Computed formation energy and band gap of crystals that contain scandium

The formation energy and band gap given here for 11 crystals that contain scandium were obtained by calculation, using PBEsol as implemented in SIESTA. The mean atomic mass in the table is not a result of the calculations. It follows directly from the chemical formula.

| crystal | structure | mean atomic mass (u) | formation energy (eV/atom) | band gap (eV) |
|---|---|---|---|---|
| ScCoSi | Fmmm | 44.0 | -0.4649 | 0.00 |
| Sc2C | I4_1/amd | 34.0 | -0.4831 | 0.00 |
| ScAlAs2 | Pnma | 55.4 | -0.7659 | 0.00 |
| ScAlAs2 | P4/mmm | 55.4 | -0.7835 | 0.00 |
| ScAgSO | P3m1 | 50.2 | -1.5793 | 0.00 |
| Y2ScInN4 | R3m | 49.2 | -1.6112 | 0.75 |
| Sc6TiAlN8 | Fm-3m | 28.5 | -2.1515 | 0.00 |
| YSc2N3 | Immm | 36.8 | -2.2416 | 0.00 |
| Sc2GaInSiO8 | Cm | 33.1 | -2.6881 | 2.85 |
| LaSc2BiO6 | P-3m1 | 53.4 | -3.0167 | 1.38 |
| Sc2AlGaO6 | Cm | 28.3 | -3.0859 | 3.72 |

- There is a tendency, with some exceptions, for the band gap to be smaller in crystals where the formation energy is higher.
- Not every pair follows the trend. Y2ScInN4, whose formation energy is higher than that of YSc2N3 (-1.6112 eV/atom versus -2.2416 eV/atom), has a band gap of 0.75 eV, which is larger than the 0.00 eV found for YSc2N3.
- ScCoSi has the highest formation energy in this set, -0.4649 eV/atom, while Sc2AlGaO6 has the lowest, -3.0859 eV/atom.